Shear modulus, Poisson's ratio, transverse speed of sound and volume per atom for a set of crystals of space group P2/m

Here you find 8 crystals of space group P2/m. For each of them, the shear modulus, Poisson's ratio, transverse speed of sound and volume per atom were calculated with PET-MAD-S 1.6+D3(BJ) in UPET 0.3.1, and the table shows the results.

| crystal | shear modulus (GPa) | Poisson's ratio | transverse speed of sound (km/s) | volume per atom (Å³) |
|---|---|---|---|---|
| ScAg2SbS4 | 20.1 | 0.3726 | 1.95 | 20.002 |
| ScAg2AsS4 | 22.4 | 0.3693 | 2.10 | 18.966 |
| Zr3HfSn4S16 | 27.3 | 0.2456 | 2.52 | 23.231 |
| YSc2GaN4 | 122.5 | 0.2331 | 4.76 | 11.693 |
| YSc2InN4 | 125.5 | 0.2168 | 4.62 | 12.358 |
| Si3GeO8 | 200.4 | 0.2141 | 6.42 | 8.101 |
| YSc2AlN4 | 137.7 | 0.2079 | 5.38 | 11.419 |
| YSc2Al3N6 | 144.8 | 0.1849 | 5.73 | 10.782 |

The highest Poisson's ratio in the table belongs to ScAg2SbS4 and the lowest Poisson's ratio to YSc2Al3N6. In most cases, the crystals whose Poisson's ratio is higher are those whose shear modulus is lower. Si3GeO8 and YSc2AlN4 go against this tendency. The Poisson's ratio is 0.2141 for Si3GeO8 and 0.2079 for YSc2AlN4, so it is higher for Si3GeO8, but the shear modulus of Si3GeO8 is higher: 200.4 GPa compared with 137.7 GPa. Averaged over the 3 crystals that contain sulfur, the Poisson's ratio comes to 0.3292. The other crystals average 0.2114.